## Elastic constant C13, formation energy and elastic constant C33 calculated for crystals of space group I422

Using MACE with MACE-MPA-0, we calculated the elastic constant C13, formation energy and elastic constant C33 of 12 crystals of space group I422. The table summarizes the values.

```
crystal  C13 (GPa)  formation energy (eV/atom)  C33 (GPa)
CoAuPb4      47.83                        0.15      87.52
Zr4CoAg      88.43                       -0.06     164.43
LiIn4Cu      31.08                       -0.07      54.64
Zr4CoHg      86.56                       -0.08     160.75
In4CuAu      48.51                       -0.08      89.91
Na4MgAu      10.10                       -0.13      39.10
Zr4CoCu      86.03                       -0.18     151.79
In4CuPd      49.07                       -0.21      92.42
MnFeSi4      82.27                       -0.25     209.70
Zr4CoAu      94.18                       -0.28     189.56
Al4CuIr      93.15                       -0.47     253.44
Al4NiPt      69.00                       -0.62     246.45
```

Of the crystals in the table, CoAuPb4 has the highest formation energy, at 0.15 eV/atom, and Al4NiPt has the lowest, at -0.62 eV/atom. The formation energy and the elastic constant C33 mostly move in opposite directions. A crystal with a higher formation energy usually has a lower elastic constant C33. One exception: Zr4CoAg has a higher formation energy than Na4MgAu (-0.06 eV/atom against -0.13 eV/atom), while the elastic constant C33 of Zr4CoAg is higher (164.43 GPa against 39.10 GPa). In the comparison of Zr4CoHg with In4CuPd, the tendency is broken as well. The formation energy is -0.08 eV/atom for Zr4CoHg and -0.21 eV/atom for In4CuPd, so Zr4CoHg has the higher formation energy. The elastic constant C33 of Zr4CoHg is still higher, with 160.75 GPa against 92.42 GPa.